Computed minimum direct gaps of crystals that contain silicon

Here are minimum direct gaps for 15 crystals that contain silicon. The calculations used PBEsol and were carried out in GPAW. The crystal structures were relaxed with PBE before these calculations. Unlike the other columns, the mean atomic mass needs no calculation. It is fixed by the formula.

| crystal | structure | minimum direct gap (eV) | mean atomic mass (u) |
|---|---|---|---|
| TiSiSe4 | P2 | 0.50 | 65.3 |
| CrAg6SiO8 | R3 | 1.01 | 53.5 |
| SiGeSn2O8 | C2/m | 1.07 | 38.8 |
| Si2Ge3PbN8 | Pm | 1.19 | 42.4 |
| SnSiO4 | Pmn2_1 | 1.45 | 35.1 |
| TiSiO4 | P2_1/c | 1.47 | 23.3 |
| Hf5SiN8 | I-4 | 1.77 | 73.8 |
| ZrHfSiO6 | P3m1 | 2.37 | 43.8 |
| TiSiN2O | Cc | 2.41 | 24.0 |
| SiSnCO6 | P2 | 2.59 | 28.3 |
| Si3Ge3N8 | R3 | 2.90 | 29.6 |
| Si2GeSnO8 | P1 | 2.94 | 31.3 |
| Sc2Ga2SiO8 | C2/m | 2.99 | 29.6 |
| Si3SnO8 | C2/m | 3.02 | 27.6 |
| Si3N4 | I-43d | 4.09 | 20.0 |

The minimum direct gap ranges from 0.50 eV for TiSiSe4 to 4.09 eV for Si3N4. Where the minimum direct gap is larger, the mean atomic mass is usually lower. Compare Si2GeSnO8 with TiSiO4. The minimum direct gap of Si2GeSnO8, 2.94 eV, is larger than the 1.47 eV of TiSiO4. The mean atomic mass of Si2GeSnO8, 31.3 u, is higher than the 23.3 u of TiSiO4. This goes against the tendency.